The table below gives the minimum optical phonon frequency and estimated Vickers hardness of 8 crystals of three elements, calculated with PET-OMAD-S in UPET 0.3.1.

```
crystal,min. optical phonon at Γ (cm⁻¹),estimated Vickers hardness (GPa)
GaB2Sb3 (P3m1),50.2,6.0
AlGa4P5 (I-4),105.5,6.7
Si2CN4 (P2_1/m),124.9,18.9
Al5AsP4 (I-4),128.4,6.2
GaIn3Sb4 (R3m),28.8,3.2
In3BSb4 (P-43m),43.7,3.4
B3P2N (Imm2),283.3,25.2
Si6Ge5Sn (Cm),47.7,6.0
```

You will see that minimum optical phonon frequency and estimated Vickers hardness tend to rise together: where the minimum optical phonon frequency is higher, the estimated Vickers hardness is mostly higher as well. Al5AsP4 and AlGa4P5 run against this: Al5AsP4 has the higher minimum optical phonon frequency (128.4 cm⁻¹ against 105.5 cm⁻¹), yet its estimated Vickers hardness is lower (6.2 GPa against 6.7 GPa).